For 7 crystals of the Cu3Au type, the table gives the density and volume per atom. These are calculated values, obtained with r2SCAN in VASP 6.6.1. Keep in mind that the mean atomic mass is simply worked out from the formula and is not an output of the calculations.

```
crystal  density (g/cm³)  mean atomic mass (u)  volume per atom (Å³)
YPb3                10.3                 177.6                  28.7
InSb3                7.4                 120.0                  27.1
Sn3Se                6.8                 108.8                  26.4
Cr3Be                6.5                  41.3                  10.6
Zr3Si                6.3                  75.4                  19.9
InP3                 4.8                  51.9                  17.8
Al3Ag                4.8                  47.2                  16.4
```

Looking down the table, you will see that a higher density mostly comes with a larger volume per atom, although not in every case. Compare InP3 with Cr3Be. The volume per atom is 17.8 Å³ for InP3 and 10.6 Å³ for Cr3Be, so InP3 has the larger volume per atom. Even so, its density is lower: 4.8 g/cm³ against 6.5 g/cm³. A useful relation: density equals mean atomic mass over volume per atom. Taking the mass in u and the volume in Å³, the factor 1.6605 converts the result to g/cm³.